Calculations with PBEsol in SIESTA 5.4.2 give the density of states near the Fermi level, density and Fermi velocity of the 8 crystals that contain indium listed below. The column of mean atomic masses is derived from the formulas rather than computed.

| crystal | structure | DOS within 0.2 eV of the Fermi level (states/eV per atom) | mean atomic mass (u) | density (g/cm³) | mean Fermi velocity (×10⁵ m/s) |
|---|---|---|---|---|---|
| InCu2Au | F-43m | 0.26 | 109.7 | 11.81 | 13.053 |
| InAg | WC type | 0.27 | 111.3 | 9.26 | 11.862 |
| In2Ni | P4/mmm | 0.52 | 96.1 | 8.27 | 7.098 |
| MgInAg2 | Heusler | 0.20 | 88.7 | 7.94 | 14.250 |
| InSe | rock salt | 0.50 | 96.9 | 6.37 | 8.376 |
| Li2InAg | F-43m | 0.32 | 59.1 | 5.71 | 10.485 |
| InSi | wurtzite | 0.46 | 71.5 | 4.46 | 7.991 |
| InS | zinc blende | 0.57 | 73.4 | 3.97 | 4.705 |

The density and the mean atomic mass tend to rise together: a higher density usually comes with a higher mean atomic mass. Compare Li2InAg with InS: a higher density for Li2InAg (5.71 g/cm³ against 3.97 g/cm³) comes with a lower mean atomic mass (59.1 u against 73.4 u). For InS the mean atomic mass is larger than for Li2InAg, but the volume per atom is larger still, 30.683 Å³ against 17.210 Å³. Density being mean atomic mass over volume per atom, InS ends up the less dense crystal. The density ranges from 3.97 g/cm³ for InS to 11.81 g/cm³ for InCu2Au.